Crystals of three elements: density, elastic constant C11, elastic constant C44 and elastic constant C13

Each row gives one of 9 crystals of three elements. The columns hold the density, elastic constant C11, elastic constant C44 and elastic constant C13, as calculated with PET-OMAD-S in UPET.

```
crystal	density (g/cm³)	C11 (GPa)	C44 (GPa)	C13 (GPa)
AlIn2As3 (P-3m1)	6.33	106.51	41.2	56.31
Ga2In5N7 (R3m)	6.71	225.55	47.5	84.51
In3SbAs2 (P3m1)	5.62	80.88	18.8	28.26
ZrHf2C3 (I4/mmm)	10.80	419.51	119.0	83.08
Ti2MoN3 (P-3m1)	6.84	448.53	157.5	238.56
Ba3Lu2S6 (I4/mmm)	5.11	74.75	7.7	30.06
In5Sb3As2 (I-4m2)	5.65	79.51	29.2	36.41
AuRhPb4 (I422)	13.36	99.78	14.8	57.75
Hg5Se2S3 (I-4m2)	7.82	78.75	21.5	49.49
```

- The highest density here is 13.36 g/cm³, for AuRhPb4. The lowest is 5.11 g/cm³, for Ba3Lu2S6.
- Sorting by density roughly sorts by elastic constant C13 in the same direction. The match is not exact.
- AuRhPb4 and Ti2MoN3 do not fit the tendency. The density is 13.36 g/cm³ for AuRhPb4 and 6.84 g/cm³ for Ti2MoN3. The elastic constant C13 is 57.75 GPa for AuRhPb4 and 238.56 GPa for Ti2MoN3, so the elastic constant C13 of AuRhPb4 is lower.
- The 4 crystals that contain indium have a mean density of 6.08 g/cm³. The others have a mean of 8.79 g/cm³.
- Ga2In5N7 and Ti2MoN3 have nearly the same density, at 6.71 g/cm³ and 6.84 g/cm³. Their elastic constant C13 differs clearly, at 84.51 GPa and 238.56 GPa.